## The band gaps of crystals that contain scandium from calculation

Collected below are the band gaps of 8 crystals that contain scandium, obtained from PBEsol calculations carried out with FLEUR. Only the mean atomic mass is independent of the calculations. It is obtained from the formula of each crystal.

| crystal | structure | mean atomic mass (u) | band gap (eV) |
|---|---|---|---|
| ScZrHf2Si2Ge2 | Pm | 86.8 | 0.0 |
| Ba2ScBiO6 | R-3 | 62.5 | 1.9 |
| ScBiO3 | R3m | 60.4 | 2.8 |
| YScTa2O8 | P2 | 52.0 | 4.2 |
| YSc2In2N5 | R-3m | 47.8 | 1.3 |
| Sc3InN4 | I4/mmm | 38.2 | 0.5 |
| Sc2AlInO6 | R3 | 32.8 | 3.8 |
| ScAl2GaN4 | P4mm | 28.1 | 0.7 |

No clear relation between mean atomic mass and band gap emerges from this table. No crystal in the table exceeds YScTa2O8 in band gap (4.2 eV), and none falls below ScZrHf2Si2Ge2 (0.0 eV). Of the crystals listed, 4 contain oxygen. Their mean band gap is 3.2 eV, against 0.6 eV for the remainder.